**Point defects in crystals that contain selenium: density of states near the Fermi level and defect formation energy**

The table lists density of states near the Fermi level and defect formation energy for 19 point defects in crystals that contain selenium, calculated with PBE+D3(BJ) in GPAW.

\begin{tabular}{lrrrr}
\hline
crystal & crystal structure & defect & DOS within 0.4 eV of the Fermi level (states/eV per atom) & defect formation energy (eV) \\
\hline
NbW2MoSe8 & Pmm2 & Se-on-W antisite (site 2 of 2), cell of 24 atoms & 0.47 & 4.69 \\
TiSnSe4 & P2/m & Ti interstitial, cell of 25 atoms & 0.41 & -2.58 \\
TiMoSe2S2 & P3m1 & S vacancy (next to 3 Ti), cell of 23 atoms & 0.29 & 2.32 \\
TaWSe2S2 & P3m1 & W-on-Ta antisite, cell of 24 atoms & 0.29 & 0.67 \\
Pt4Te4Se3S & P3m1 & Cu interstitial, cell of 37 atoms & 0.38 & 1.00 \\
Sn2TeSeS2 & P3m1 & Sn vacancy (next to 3 Se and 3 Te), −0.75\% biaxial strain in the (0001) plane, cell of 23 atoms & 0.25 & 1.86 \\
Ta3MoSe8 & Cm & Ta vacancy (site 1 of 3), cell of 23 atoms & 0.49 & 4.05 \\
NbSnSeS3 & P3m1 & Nb interstitial, cell of 25 atoms & 0.54 & -0.32 \\
Sn4TeSe3S4 & P3m1 & Sn-on-S antisite (site 3 of 4), cell of 36 atoms & 0.29 & 1.59 \\
GeSeS & P2/m & Se vacancy, cell of 23 atoms & 0.24 & 0.80 \\
ZrTiSe4 & P2/m & Ti-on-Zr antisite, cell of 24 atoms & 0.27 & 0.69 \\
VWSe4 & P-6m2 & W vacancy, cell of 23 atoms & 0.57 & 4.80 \\
Pt3Se4S2 & C2/m & S-on-Pt antisite (site 2 of 2), cell of 27 atoms & 0.25 & 1.57 \\
Pt3TeSe5 & Cm & Se vacancy (site 5 of 5), cell of 26 atoms & 0.37 & 2.35 \\
TaMoSe2S2 & P3m1 & Ta-on-Mo antisite, cell of 24 atoms & 0.48 & -0.54 \\
TaSeS & P6\_3mc & Ta vacancy, cell of 23 atoms & 0.55 & 4.62 \\
Pt3Se5S & P3m1 & S-on-Pt antisite (site 1 of 3), cell of 36 atoms & 0.26 & 1.88 \\
PtSnSe4 & P-3m1 & Sn-on-Se antisite (next to 3 Sn), cell of 24 atoms & 0.30 & 1.02 \\
TaW3Se8 & P-6m2 & Se-on-W antisite (site 2 of 2), cell of 36 atoms & 0.30 & 4.38 \\
\hline
\end{tabular}

Sorting by density of states near the Fermi level leaves the defect formation energy without a clear pattern. Density of states near the Fermi level barely separates the Nb interstitial in NbSnSeS3 from the Ta vacancy in TaSeS (0.54 states/eV per atom, 0.55 states/eV per atom). Defect formation energy does: -0.32 eV against 4.62 eV.